### Table of shear modulus, elastic constant C44 and density for crystals of three elements

The table lists the shear modulus, elastic constant C44 and density of 10 crystals of three elements, calculated with PET-OMAD-S in UPET 0.3.1.

| crystal | structure | shear modulus (GPa) | C44 (GPa) | density (g/cm³) |
|---|---|---|---|---|
| TiWN | P4/nmm | 98 | 89.13 | 11.52 |
| HfIn3N4 | Pm-3m | 93 | 97.50 | 9.62 |
| GeSn3C2 | I-4m2 | 46 | 62.91 | 6.42 |
| HfAlCu2 | Heusler | 43 | 59.74 | 9.55 |
| Zn3Cu3P4 | P-43m | 30 | 33.74 | 5.25 |
| In4As3P | R3m | 27 | 22.95 | 5.39 |
| Zn2TeS | P3m1 | 26 | 19.78 | 5.14 |
| NaYSe2 | R-3m | 25 | 21.74 | 4.49 |
| BaPdAs | P-6m2 | 19 | 21.97 | 6.93 |
| In3Au2Bi | R3m | 11 | 12.59 | 10.63 |

HfIn3N4 has the highest elastic constant C44 in the table, at 97.50 GPa, and In3Au2Bi the lowest, at 12.59 GPa. A higher shear modulus usually goes with a higher elastic constant C44 in this set. One exception is Zn2TeS compared with BaPdAs. Its shear modulus is higher (26 GPa against 19 GPa), while its elastic constant C44 is lower (19.78 GPa against 21.97 GPa).